The table below holds volume per atom, formation energy, maximum zone-centre phonon frequency without LO shift and minimum optical phonon frequency for 13 crystals of three elements. All values were calculated with PBEsol using the unnamed plane-wave code.

\begin{tabular}{lrrrrr}
\hline
crystal & structure & volume per atom (Å³) & formation energy (eV/atom) & max. phonon at Γ, no LO shift (cm⁻¹) & min. optical phonon at Γ (cm⁻¹) \\
\hline
GaIn4Sb5 & R3m & 33.420 & -0.0714 & 203 & 25.2 \\
ZrHf3Mo8 & R3m & 17.612 & -0.1525 & 341 & 86.3 \\
Sc3InC & Pm-3m & 18.254 & -0.7348 & 451 & 140.6 \\
Ga2PN & Pmn2\_1 & 15.281 & -0.2814 & 566 & 64.7 \\
NbBiO4 & P-4m2 & 12.270 & -1.9419 & 578 & -200.8 \\
TiNb2C & P6\_3/mmc & 14.741 & -0.3127 & 630 & -73.3 \\
BePbN2 & I-42d & 11.770 & 0.0507 & 633 & 115.3 \\
Ti3CN & R3m & 11.327 & -1.2378 & 645 & 147.2 \\
NbVO4 & Pmn2\_1 & 11.797 & -2.4632 & 673 & 38.3 \\
Ga2Ni2N & P4/mmm & 12.167 & 0.2831 & 740 & -246.9 \\
TaInO4 & P2/c & 12.069 & -2.4135 & 801 & 105.0 \\
SiCO4 & P2\_1 & 9.861 & -1.8577 & 1221 & 128.1 \\
Ga3RuC4 & Immm & 11.331 & 0.7588 & 1320 & 83.2 \\
\hline
\end{tabular}

Ga3RuC4 has the highest formation energy in the table, 0.7588 eV/atom. NbVO4 has the lowest, -2.4632 eV/atom. In this set, minimum optical phonon frequency does not follow formation energy in any clear way. 4 crystals contain oxygen. Their mean formation energy is -2.1691 eV/atom, against -0.1887 eV/atom for the rest.

In the table below, a negative phonon frequency stands for an imaginary one. Where such a value appears, the structure is not stable as given.